**Calculated mean nearest-neighbour distances of crystals that contain nickel**

The mean nearest-neighbour distances of 17 crystals that contain nickel were calculated with SevenNet-0 in SevenNet, and the results are collected in the following table. No calculation is needed for the mean atomic mass, which follows from the composition given by the formula.

```
crystal	mean atomic mass (u)	mean nearest-neighbour distance (Å)
NiCuPd4Sn2 (Pmmm)	98.2	2.72
In4Co5NiAgPd (Pmm2)	85.6	2.55
CeNi2Ge2 (I4/mmm)	80.6	2.54
Ni2Sn (P6_3/mmc)	78.7	2.53
Co2Ni3Pd3Ge8 (Pm)	74.6	2.42
CoNiRh (P3m1)	73.5	2.51
MnInNi2 (Heusler)	71.8	2.62
Ni3Rh (Cu3Au type)	69.7	2.56
Mg3MnNi8Sn4 (Pm-3m)	67.0	2.64
AlNiCuAg (F-43m)	64.3	2.60
GaNi (CsCl type)	64.2	2.52
Co2Ni (CdI2 type)	58.9	2.46
NiAgPCl (R3m)	58.2	2.35
Fe2Co2Ni (C2/m)	57.6	2.48
ZnNi3B (Pm-3m)	50.5	2.07
LaNiO3 (R-3c)	49.1	2.06
Co3NiSi8 (Cmmm)	38.3	2.32
```

- A higher mean atomic mass is, for most entries, accompanied by a larger mean nearest-neighbour distance.
- CeNi2Ge2 and Mg3MnNi8Sn4 run counter to this tendency. With 80.6 u, CeNi2Ge2 has a higher mean atomic mass than Mg3MnNi8Sn4 with 67.0 u, but a smaller mean nearest-neighbour distance: 2.54 Å compared with 2.64 Å.
- NiCuPd4Sn2 and LaNiO3 mark the two ends of the mean nearest-neighbour distance range, at 2.72 Å and 2.06 Å respectively.

These calculations say nothing about whether all of the crystals can be made, and some exist only on paper.